Volume per atom, density and formation energy for a set of crystals of space group P-6m2 that contain carbon

Below are volume per atom, density and formation energy of 14 crystals of space group P-6m2 that contain carbon. They come from PBEsol calculations run in Quantum ESPRESSO.

```
crystal    volume per atom (Å³)  density (g/cm³)  formation energy (eV/atom)
Ge3C                     17.266             5.53                      0.5721
MnCN2                    10.954             3.60                     -0.0219
Ba2Ag2CS                 22.997             6.43                     -0.1081
Ta2V3C5                   9.989             9.56                     -0.1532
Ta2Nb3C5                 11.323            10.28                     -0.2268
TaW2C3                   10.600            15.26                     -0.2457
ZrTiMoC                  14.510             7.07                     -0.2576
V6AlSiC4                 10.466             5.40                     -0.6042
TaWCN                    10.535            15.40                     -0.6438
HfNbAlC                  15.265             8.44                     -0.6540
Ta2WCN2                  10.617            15.27                     -0.7720
Zr6AlSiC4                15.205             5.92                     -0.8617
Nb4VC2N3                 10.459             7.76                     -0.9004
Ti2CN                    11.314             4.47                     -1.2756
```

Ge3C has the highest formation energy in the table, at 0.5721 eV/atom. Ti2CN has the lowest, at -1.2756 eV/atom. No clear pattern links the volume per atom to the formation energy in this set. Averaged over the 5 crystals that contain nitrogen, the formation energy is -0.7227 eV/atom. The remaining crystals give -0.2821 eV/atom. Ta2Nb3C5 and Ti2CN have nearly the same volume per atom, 11.323 Å³ and 11.314 Å³. Their formation energy differs clearly: -0.2268 eV/atom against -1.2756 eV/atom.